## Calculated mean nearest-neighbour distance, density of states near the Fermi level and density of crystals that contain yttrium

For 14 crystals that contain yttrium, mean nearest-neighbour distance, density of states near the Fermi level and density were computed at the PBEsol level using the unnamed plane-wave code and are summarized in the table. Mean atomic masses are derived from the formulae and do not result from the calculations.

| crystal | structure | mean nearest-neighbour distance (Å) | mean atomic mass (u) | DOS within 0.2 eV of the Fermi level (states/eV per atom) | density (g/cm³) |
|---|---|---|---|---|---|
| Y2TaP3O | Immm | 2.386 | 67 | 0.1 | 5.75 |
| YSi2 | R-3m | 2.577 | 48 | 0.4 | 3.94 |
| Y3AlO | Pm-3m | 2.531 | 62 | 0.6 | 5.04 |
| YNi | Pnma | 2.655 | 74 | 0.7 | 6.33 |
| YCu2Si2 | I4/mmm | 2.481 | 54 | 0.2 | 5.93 |
| YSn3 | Fm-3m | 3.259 | 111 | 0.7 | 6.94 |
| YCo2Si2 | I4/mmm | 2.394 | 53 | 0.5 | 6.15 |
| YCo2Ge2 | I4/mmm | 2.451 | 70 | 0.6 | 7.67 |
| Y4ScAs5 | I4/m | 2.802 | 78 | 0.1 | 5.60 |
| YZn2 | cubic Laves | 2.841 | 73 | 0.7 | 6.65 |
| YH3 | Fm-3m | 2.209 | 23 | 0.1 | 4.60 |
| YRh2 | cubic Laves | 2.783 | 98 | 0.6 | 9.49 |
| YNiBC | P4/nmm | 1.871 | 43 | 0.2 | 6.01 |
| YSc2BN4 | I4/mmm | 1.874 | 31 | 0.0 | 4.52 |

Among the listed crystals, mean nearest-neighbour distance is largest for YSn3 (3.259 Å) and smallest for YNiBC (1.871 Å). The data show a general trend of mean nearest-neighbour distance rising with mean atomic mass.

For Y2TaP3O and YSi2 the trend does not hold: Y2TaP3O has the higher mean atomic mass (67 u, 48 u for YSi2), and its mean nearest-neighbour distance of 2.386 Å is smaller than the 2.577 Å of YSi2. The tendency is also broken by YCo2Ge2 relative to Y3AlO: mean atomic mass of 70 u against 62 u, but mean nearest-neighbour distance of 2.451 Å against 2.531 Å, so the mean nearest-neighbour distance of YCo2Ge2 is smaller despite its higher mean atomic mass.